**Results for films with (001) faces: work function and surface energy**

This table gives computed work function and surface energy for 11 films with (001) faces. The calculations used PBEsol as implemented in Quantum ESPRESSO.

```
crystal,crystal structure,film,work function (eV),surface energy (J/m²)
NbIrSi(001),Pnma,14.5 Å,4.374,3.151
Fe(001),bcc,12.6 Å,4.062,2.990
CrFe2(001),Fmmm,11.8 Å,4.877,2.955
Nb2CN(001),Pmmn,12.5 Å,3.499,2.198
TiGe2(001),Fddd,6.6 Å,4.145,1.786
Ti2WGe6(001),C222,20.1 Å,3.994,1.684
PdSn(001),Pnma,9.4 Å,4.313,1.175
Al2Cu(001),P2/m,13.2 Å,4.206,1.087
PdSeS(001),P2_1/c,11.3 Å,5.090,0.700
LiGe(001),I4_1/amd,11.4 Å,3.390,0.516
In(001),I4/mmm,18.0 Å,4.024,0.507
```

The work function reaches its maximum of 5.090 eV for PdSeS(001). Its minimum, 3.390 eV, belongs to LiGe(001). Knowing the surface energy of a crystal here does not indicate its work function in any clear way.